# On the density of states near the Fermi level and formation energy of crystals of space group R3m

Calculations with PBE in VASP yield the density of states near the Fermi level and formation energy for 15 crystals of space group R3m. These values make up the table.

| crystal | DOS within 0.2 eV of the Fermi level (states/eV per atom) | formation energy (eV/atom) |
|---|---|---|
| VGe2Pb | 0.7 | 0.33 |
| Fe3GeSn | 0.5 | -0.04 |
| ScIn3Pt2 | 0.5 | -0.66 |
| TiV2Si2C5 | 0.5 | -0.05 |
| HfTaNb2C3 | 0.5 | -0.66 |
| HgGeBiSb | 0.5 | 0.21 |
| Au3Pd3Sn2 | 0.4 | -0.23 |
| Ti3Nb2C2N3 | 0.4 | -1.18 |
| Mn2CoAgSb2 | 0.3 | 0.06 |
| HfVWC2 | 0.3 | -0.45 |
| AlCu3Ag | 0.3 | 0.00 |
| InAuTe2 | 0.2 | -0.22 |
| InB4PN4 | 0.1 | -0.18 |
| InBP2 | 0.1 | 0.14 |
| Li4CuAgBi2 | 0.1 | -0.33 |

The formation energy does not follow the density of states near the Fermi level in any evident way. Of all crystals in the table, VGe2Pb has the highest formation energy, at 0.33 eV/atom. The lowest formation energy belongs to Ti3Nb2C2N3, at -1.18 eV/atom.